For 14 crystals that contain tungsten, I calculated the mean nearest-neighbour distance, density of states near the Fermi level and formation energy with PBE in CP2K, and the results are in the table below. As for the mean atomic mass, that is taken from the formula rather than calculated.

```
crystal	structure	mean atomic mass (u)	mean nearest-neighbour distance (Å)	DOS within 0.2 eV of the Fermi level (states/eV per atom)	formation energy (eV/atom)
PtWGe2	Heusler	131	2.723	0.3	0.2135
Cs2TiWI6	P-3m1	126	3.080	0.5	-0.7923
CuW	Pmma	124	2.639	0.6	0.3869
WSiGe	Cmcm	95	2.648	0.2	-0.0694
HfTiW2Si4	Pm	88	2.550	0.4	-0.3689
TiTa2WSi4	Pmm2	88	2.625	0.4	-0.2412
VWGe4	P4/mmm	88	2.675	0.4	0.0065
TiWGe4	P4/mmm	87	2.741	0.4	-0.0789
W2MoN3	P-6m2	84	2.164	0.5	-0.2777
NbWSiC	Pmm2	79	2.318	0.4	-0.0648
NbWC2	Pmm2	75	2.212	0.6	-0.1918
VWSi3Ge	Amm2	65	2.593	0.3	-0.2665
CuWO3	cubic perovskite	59	2.100	0.2	-1.3238
RuWO5	I4mm	52	1.852	0.5	-1.4037
```

Cs2TiWI6 has the largest mean nearest-neighbour distance in the table, at 3.080 Å, and RuWO5 the smallest, at 1.852 Å. Where the mean nearest-neighbour distance is larger, the mean atomic mass tends to be higher too. Against this, TiWGe4 has a larger mean nearest-neighbour distance than CuW (2.741 Å against 2.639 Å), while its mean atomic mass is lower: 87 u against 124 u. The same goes for VWSi3Ge compared with W2MoN3. Its mean nearest-neighbour distance is larger, 2.593 Å versus 2.164 Å, but its mean atomic mass, at 65 u, is lower than the 84 u of W2MoN3. CuW and VWGe4 have nearly the same mean nearest-neighbour distance (2.639 Å and 2.675 Å), but clearly different values of the mean atomic mass: 124 u against 88 u. Whether all of these crystals can be made is not something these calculations tell us. Some are known only on paper.